Table of calculated maximum atomic spin moment and formation energy: crystals of space group Cmcm

Using VASP with PBE+U, we calculated the maximum atomic spin moment and formation energy of 10 crystals of space group Cmcm. The table summarizes the values. The mean atomic mass in the table is not a result of the calculations. It follows directly from the formula.

| crystal | mean atomic mass (u) | max. spin moment of an atom (μB) | formation energy (eV/atom) |
|---|---|---|---|
| EuRh6Pb6 | 154.8 | 6.73 | -0.138 |
| Ti2MnO5 | 28.8 | 4.57 | -3.152 |
| CsZrFeF7 | 41.3 | 3.80 | -3.494 |
| Zr2FeO5 | 39.8 | 3.75 | -3.288 |
| CsNaCrO3 | 42.6 | 2.14 | -1.943 |
| CsRbVF5 | 45.5 | 1.89 | -3.131 |
| HfInNiF7 | 48.5 | 1.86 | -3.170 |
| Ba4VAuO6 | 74.4 | 1.74 | -2.482 |
| CaVSi2O7 | 23.6 | 1.06 | -3.097 |
| Sr2TaVO7 | 47.2 | 0.00 | -3.151 |

There is no clear connection between the maximum atomic spin moment and the formation energy of these crystals. It should be kept in mind that some of these crystals exist only on paper. Calculations like these cannot show whether they can be made.